### Crystals of four elements and their calculated band gaps

This table gives the band gaps of 7 crystals of four elements as calculated with LAK in VASP. Lattice and atomic positions were taken from an earlier relaxation carried out with r2SCAN. The column of mean atomic mass comes from the formula, not from the calculations.

```
crystal	structure	mean atomic mass (u)	band gap (eV)
NaZnBO3	C2/c	24.53	3.9
Zn4SiGeO8	I-4	35.02	3.1
Ti2TaNbAl12	Pmmm	43.34	0.0
Li2Ta2CdO7	I4/mmm	50.02	2.6
KLiTa2O6	R3m	50.39	2.2
TiTa2Nb2N5	P-6m2	66.56	0.0
Mg3ZnTe2Se2	Cmmm	68.93	0.2
```

For the 4 crystals that contain oxygen, the band gap averages 3.0 eV. The others average 0.1 eV. As a rule, where the mean atomic mass is higher, the band gap is smaller. Compare KLiTa2O6 with Ti2TaNbAl12: although KLiTa2O6 has the higher mean atomic mass, 50.39 u as opposed to 43.34 u, its band gap (2.2 eV) is larger than that of Ti2TaNbAl12 (0.0 eV).